The minimum direct gap, effective electron mass and effective hole mass of 11 crystals that contain selenium were computed with HSE06. VASP 6.6.1 was used for all runs, and the table shows the results.

| crystal | structure | minimum direct gap (eV) | electron mass (mₑ) | hole mass (mₑ) |
|---|---|---|---|---|
| Li2Se | Pn-3m | 3.68 | 0.364 | 2.85 |
| MgSe | wurtzite | 3.64 | 0.206 | 0.59 |
| ZnAl4As4Se | R3m | 2.46 | 0.334 | 0.33 |
| NaInSe2 | I-42d | 2.43 | 0.238 | 0.58 |
| Al4SeC2S | I-4 | 2.30 | 0.307 | 0.45 |
| MgPb2SeS2 | P-3m1 | 1.34 | 0.272 | 0.25 |
| In4SeC2S | I-4 | 1.31 | 0.099 | 0.22 |
| HgPb2SeS2 | P-3m1 | 1.13 | 0.212 | 0.54 |
| ZnInAsSe | R3m | 0.97 | 0.076 | 0.16 |
| HfSe2 | P4_2/nmc | 0.90 | 0.425 | 0.31 |
| In2AgAsSe2 | I-4m2 | 0.57 | 0.060 | 0.16 |

- The minimum direct gap and the effective hole mass tend to rise together. A larger minimum direct gap usually comes with a larger effective hole mass.
- An exception to the trend: ZnAl4As4Se has a larger minimum direct gap than HgPb2SeS2 (2.46 eV against 1.13 eV), but a smaller effective hole mass (0.33 mₑ against 0.54 mₑ).
- In4SeC2S and HfSe2 form one more exception. The minimum direct gap is larger for In4SeC2S (1.31 eV) than for HfSe2 (0.90 eV). The effective hole mass, however, is smaller for In4SeC2S. It is 0.22 mₑ, compared with 0.31 mₑ for HfSe2.
- With almost equal minimum direct gaps (3.68 eV and 3.64 eV), Li2Se and MgSe still differ clearly in effective hole mass: 2.85 mₑ against 0.59 mₑ.
- The minimum direct gap ranges from 0.57 eV for In2AgAsSe2 to 3.68 eV for Li2Se.